For 15 crystals that contain tantalum, the elastic constant C13, Poisson's ratio and transverse speed of sound below were computed with PET-OMat-S using UPET.

```
crystal     structure  C13 (GPa)  Poisson's ratio  transverse speed of sound (km/s)
TaNbWSi6         I4mm      92.79           0.2107                               4.0
Li2TaSbO6         R-3     104.68           0.2167                               4.0
TaNbC2           R-3m     208.93           0.2597                               4.0
TaVB2            R-3m     165.45           0.2465                               3.9
TaAl2C2      P6_3/mmc      93.49           0.2917                               3.3
TiTa2CN2        P-3m1     217.76           0.3032                               3.3
HfTaCrN3         P3m1     201.40           0.3015                               3.1
Ta2Nb2CN3      P4/mmm     146.70           0.3514                               2.9
Ta2NbSiC2        I4mm     111.39           0.3117                               2.9
Ta3VC2           P3m1     137.31           0.3020                               2.8
HfTaRu4Si4     P4/mmm     159.24           0.3571                               2.6
Ta2MnFe        P4/mmm     148.72           0.3241                               2.5
TaW2Mo         P4/mmm     175.57           0.3322                               2.5
Ti3TaCu2       P4/mmm     120.91           0.3494                               2.3
TiTaAg2        P4/mmm     104.92           0.3489                               2.0
```

The highest elastic constant C13 belongs to TiTa2CN2 (217.76 GPa), the lowest to TaNbWSi6 (92.79 GPa). Here elastic constant C13 and Poisson's ratio vary without a clear connection. The 3 crystals that contain nitrogen have a mean elastic constant C13 of 188.62 GPa, the others one of 135.28 GPa.